Calculated formation energy, mean nearest-neighbour distance and Young's modulus for crystals that contain gallium

Using UPET at the PET-OMat-S level, we have calculated the formation energy, mean nearest-neighbour distance and Young's modulus of 13 crystals that contain gallium, and the table below sets them side by side.

| crystal | formation energy (eV/atom) | mean nearest-neighbour distance (Å) | Young's modulus (GPa) |
|---|---|---|---|
| YGa9In2N12 (P1) | -0.4494 | 1.99 | 199.15 |
| Al2Ga2PN3 (Fmm2) | -0.6852 | 1.99 | 210.30 |
| AlGaIn6N8 (P3m1) | -0.2003 | 2.03 | 164.90 |
| Sc7GaN8 (R-3m) | -1.7211 | 2.24 | 303.31 |
| Al3Ga2InP6 (P3m1) | -0.4711 | 2.40 | 108.56 |
| Mn2GaCo4Si (P4/mmm) | -0.3628 | 2.44 | 258.39 |
| GaNi2Sb (Pmn2_1) | -0.2358 | 2.46 | 91.52 |
| Ga2In3As2P3 (R3m) | -0.2624 | 2.49 | 82.44 |
| Ga2In5As3P4 (R3m) | -0.2307 | 2.55 | 76.44 |
| Ga2In4SbAs5 (C2) | -0.2191 | 2.61 | 67.76 |
| AlGa4InSb6 (Cm) | -0.1294 | 2.70 | 63.86 |
| SrGa2CdPd (P4/nmm) | -0.5376 | 2.77 | 48.66 |
| BaGa2Te4 (Cccm) | -0.7959 | 2.80 | 27.44 |

Of the crystals in the table, Sc7GaN8 has the highest Young's modulus, 303.31 GPa, and BaGa2Te4 the lowest, 27.44 GPa. On the whole, crystals with a higher Young's modulus tend to have a smaller mean nearest-neighbour distance, although the trend is not without exceptions.

The tendency does not hold for Mn2GaCo4Si and AlGaIn6N8. With a higher Young's modulus (258.39 GPa against 164.90 GPa), Mn2GaCo4Si still has a larger mean nearest-neighbour distance (2.44 Å against 2.03 Å). Splitting the table into the 4 crystals that contain nitrogen and those that do not, we find mean values of the Young's modulus of 219.42 GPa and 91.67 GPa respectively.